## Shortest interatomic distance and minimum direct gap across crystals of three elements

So we have 16 crystals of three elements. For each, the table shows the shortest interatomic distance and minimum direct gap, calculated with PBEsol. The code was the unnamed code.

```
crystal,structure,shortest distance (Å),minimum direct gap (eV)
MgB2C2,Pnnm,1.572,1.7
K2NiO2,I4/mmm,1.683,0.8
LuAlO3,P6_3/mmc,1.828,3.8
CuCrO2,R-3m,1.829,1.2
LaMoN3,R3c,1.862,1.3
ZnGeO3,R-3,1.881,2.5
CaTiO3,cubic perovskite,1.920,2.3
MgAl2O4,spinel,1.923,5.2
SrTiO3,cubic perovskite,1.946,2.2
LaGaO3,R-3c,1.974,3.8
KNbO3,cubic perovskite,1.993,2.2
KMgF3,cubic perovskite,1.996,7.4
KNiF3,cubic perovskite,2.001,0.8
ZnGeP2,chalcopyrite,2.334,1.2
CrAgSe2,R3m,2.489,0.7
NaYS2,R-3m,2.723,3.0
```

What about the shortest interatomic distance and the minimum direct gap? In this table I don't see a clear link between them.